# Comparing films with (110) faces by ionisation energy, electron affinity and minimum direct gap

Here we collect 7 films with (110) faces and their ionisation energy, electron affinity and minimum direct gap. Every value was calculated with PBEsol, using VASP. We relaxed the structures with r2SCAN first and then ran the calculations on them.

```
crystal       crystal structure             film  ionisation energy (eV)  electron affinity (eV)  minimum direct gap (eV)
NbN(110)                 I4_1md           17.5 Å                     3.0                    2.71                    0.285
ZrCoBi(110)        half-Heusler            4.4 Å                     4.0                    3.80                    0.461
SiGe(110)           zinc blende  9.9 Å, H-capped                     4.4                    3.47                    0.968
InSb(110)           zinc blende            7.0 Å                     4.6                    4.41                    0.812
Pb7SeS6(110)               C2/m            8.3 Å                     4.7                    3.61                    1.166
MgO(110)              rock salt            6.0 Å                     4.7                    2.73                    2.018
AgGaS2(110)               I-42d            8.2 Å                     6.0                    4.26                    1.816
```

There is a rough trend that the ionisation energy is higher where the minimum direct gap is larger. SiGe(110) and InSb(110) do not follow this. The minimum direct gap of SiGe(110) is larger (0.968 eV versus 0.812 eV), but its ionisation energy of 4.4 eV is lower than the 4.6 eV of InSb(110). MgO(110) comes out with the largest minimum direct gap, at 2.018 eV, while NbN(110) has the smallest minimum direct gap, at 0.285 eV.